**The Young's modulus, minimum optical phonon frequency and volume per atom of crystals of space group Pmmm**

This table gives the Young's modulus, minimum optical phonon frequency and volume per atom of 15 crystals of space group Pmmm. The figures were calculated, using PET-OMat-S within UPET.

```
crystal,Young's modulus (GPa),min. optical phonon at Γ (cm⁻¹),volume per atom (Å³)
Co3Pd,213.99,116.2,12.123
TiAlCoMo,154.15,104.0,14.054
Zn2GaInNi4,99.57,67.9,13.027
Mn2CoNi,285.47,176.2,10.621
Mn3CoNi8,226.08,113.2,11.235
TiTa2VC4,447.50,117.5,10.517
Al4CoNi2Ir,198.41,127.2,12.424
HfNbSi2,155.13,-84.7,16.783
MnFe2Ni,188.35,129.5,11.278
Mn3Co3Ni2N2,178.73,93.7,10.713
Fe11NiPt4,135.43,49.0,12.936
Ti2TaNbB8,529.85,171.3,8.920
NiPtW2,234.30,76.1,14.587
Ni3Pt3Si2,222.44,35.8,12.899
MnFe2Ni3,154.49,93.1,11.409
```

Of the crystals listed, HfNbSi2 has the largest volume per atom (16.783 Å³) and Ti2TaNbB8 the smallest (8.920 Å³). There is a tendency, rather than a strict rule, for a higher minimum optical phonon frequency to accompany a smaller volume per atom. Compare Al4CoNi2Ir with Mn3Co3Ni2N2. The minimum optical phonon frequency is 127.2 cm⁻¹ for Al4CoNi2Ir and 93.7 cm⁻¹ for Mn3Co3Ni2N2, so Al4CoNi2Ir has the higher minimum optical phonon frequency, but its volume per atom is larger: 12.424 Å³ against 10.713 Å³. The tendency fails too for TiAlCoMo relative to Ni3Pt3Si2. The minimum optical phonon frequency of TiAlCoMo is higher (104.0 cm⁻¹ and 35.8 cm⁻¹ respectively), but its volume per atom is larger (14.054 Å³ and 12.899 Å³ respectively). Imaginary frequencies are written as negative numbers in this table. Such a frequency indicates that the structure, as set up here, is not stable. Calculations of this kind do not show whether all of these crystals can actually be made, and some of them exist only on paper.